**Calculated mean nearest-neighbour distance and formation energy for crystals of space group P2/c**

Using MACE with MACE-MPA-0, we calculated the mean nearest-neighbour distance and formation energy of 10 crystals of space group P2/c. The table summarises these values.

| crystal | mean nearest-neighbour distance (Å) | formation energy (eV/atom) |
|---|---|---|
| AgAuTe4 | 2.738 | -0.10 |
| SrLaSi4 | 2.619 | -0.50 |
| MgZnPbN2 | 2.222 | 0.02 |
| NbBiO4 | 2.019 | -2.24 |
| DyTaO4 | 1.991 | -3.46 |
| TaInO4 | 1.982 | -2.52 |
| ZrTiO4 | 1.969 | -3.34 |
| HfTiO4 | 1.965 | -3.46 |
| TaGaO4 | 1.951 | -2.60 |
| TaAlO4 | 1.917 | -3.09 |

Crystals with a higher formation energy mostly have a larger mean nearest-neighbour distance as well, although this is a tendency rather than a strict rule. Compare TaGaO4 with DyTaO4. Although the formation energy of TaGaO4 (-2.60 eV/atom) is higher than that of DyTaO4 (-3.46 eV/atom), the mean nearest-neighbour distance of TaGaO4 (1.951 Å) is smaller than that of DyTaO4 (1.991 Å). The series TaAlO4 1.917 Å, TaGaO4 1.951 Å, TaInO4 1.982 Å changes only one element, taken from successive rows of one group. The mean nearest-neighbour distance grows at every step. Among these crystals, AgAuTe4 has the largest mean nearest-neighbour distance, at 2.738 Å, and TaAlO4 the smallest mean nearest-neighbour distance, at 1.917 Å.